## Computed substitution energy and density of states near the Fermi level in point defects in crystals that contain carbon

The table lists the substitution energy and density of states near the Fermi level of 10 point defects in crystals that contain carbon, calculated with PBEsol in GPAW.

| crystal | crystal structure | defect | substitution energy (eV) | DOS within 0.4 eV of the Fermi level (states/eV per atom) |
|---|---|---|---|---|
| WSiC2 | P3m1 | Ta-doped, cell of 32 atoms | −0.852 | 0.34 |
| TaNbC2 | Cm | Ti-doped, cell of 24 atoms | −0.745 | 0.33 |
| Si3GeC2 | I-4m2 | B-doped, cell of 30 atoms | −0.585 | 0.18 |
| Si5C | I-4m2 | N-doped, cell of 30 atoms | −0.576 | 0.14 |
| Si4GeC3 | Amm2 | In-doped, cell of 32 atoms | −0.210 | 0.08 |
| Si2GeSnC2 | P3m1 | Al-doped, cell of 36 atoms | 0.090 | 0.14 |
| Zn2C | rutile | Pt-doped, cell of 24 atoms | 0.393 | 0.16 |
| Zr2CN | R-3m | B-doped, cell of 28 atoms | 1.012 | 0.25 |
| CoCuBC | Amm2 | Au-doped, cell of 32 atoms | 1.754 | 0.45 |
| NbW2CN2 | P-6m2 | Bi-doped, −2.4% biaxial strain in the (0001) plane, cell of 24 atoms | 7.795 | 0.30 |

No consistent pattern links the substitution energy to the density of states near the Fermi level in these data. The density of states near the Fermi level ranges from 0.08 states/eV per atom for In-doped Si4GeC3 to 0.45 states/eV per atom for Au-doped CoCuBC. Grouping the table shows a mean density of states near the Fermi level of 0.13 states/eV per atom among the 3 crystals that contain germanium and of 0.28 states/eV per atom among the remainder.

These are neutral defects, and the stated energies correspond to exchanging atoms with the pure elements.